## Band gap and electron affinity for a set of films with (11-20) faces

Each row gives one of 9 films with (11-20) faces. The columns hold the band gap and electron affinity, as calculated with PBEsol in GPAW. Before these calculations, each structure had been relaxed with PBE.

| crystal | crystal structure | film | band gap (eV) | electron affinity (eV) |
|---|---|---|---|---|
| GaAuTe2(11-20) | R3m | 6.8 Å | 0.2 | 4.6 |
| GaP(11-20) | wurtzite | 5.8 Å | 1.1 | 4.6 |
| GaAlSb2(11-20) | P3m1 | 6.6 Å | 0.5 | 4.6 |
| SiSnC2(11-20) | P6_3mc | 8.4 Å | 0.4 | 4.4 |
| MgZnO2(11-20) | P3m1 | 9.9 Å | 1.9 | 3.9 |
| SnPbTeSe(11-20) | R3m | 6.7 Å | 0.5 | 3.9 |
| Si2GeSn(11-20) | R3m | 8.2 Å, H-capped | 1.1 | 3.4 |
| AlN(11-20) | wurtzite | 7.8 Å | 2.7 | 3.0 |
| Si3Ge(11-20) | P3m1 | 7.8 Å, H-capped | 1.7 | 3.0 |

In this table, the band gap tends to be smaller where the electron affinity is larger. GaP(11-20) and SiSnC2(11-20) do not fit the tendency. The electron affinity is 4.6 eV for GaP(11-20) and 4.4 eV for SiSnC2(11-20). The band gap is 1.1 eV for GaP(11-20) and 0.4 eV for SiSnC2(11-20), so the band gap of GaP(11-20) is larger. Split the table into the 3 crystals that contain gallium and the rest. The mean band gap is 0.6 eV for the first group and 1.4 eV for the second.